### Lattice parameter a and bulk modulus of crystals of space group P-4m2 that contain tellurium

The table below gives the lattice parameter a and bulk modulus of 6 crystals of space group P-4m2 that contain tellurium, calculated with PBE in Quantum ESPRESSO.

```
crystal,a (Å),bulk modulus (GPa)
LiInTe2,4.54,25.19
Zn2TeSe,4.22,51.12
K3NaTe2,5.67,14.51
Cd2TeSe,4.54,39.56
Hg2TeSe,4.57,38.20
KNa3Te2,5.36,17.27
```

Crystals with a higher bulk modulus tend, on the whole, to have a smaller lattice parameter a. One departure from the trend involves Hg2TeSe and LiInTe2. The bulk modulus is 38.20 GPa for Hg2TeSe and 25.19 GPa for LiInTe2, whereas the lattice parameter a is 4.57 Å and 4.54 Å respectively, so the lattice parameter a of Hg2TeSe is larger despite its higher bulk modulus. In the series Zn2TeSe 4.22 Å, Cd2TeSe 4.54 Å, Hg2TeSe 4.57 Å, where one element is swapped for the next one down its group, every step brings a rise in the lattice parameter a.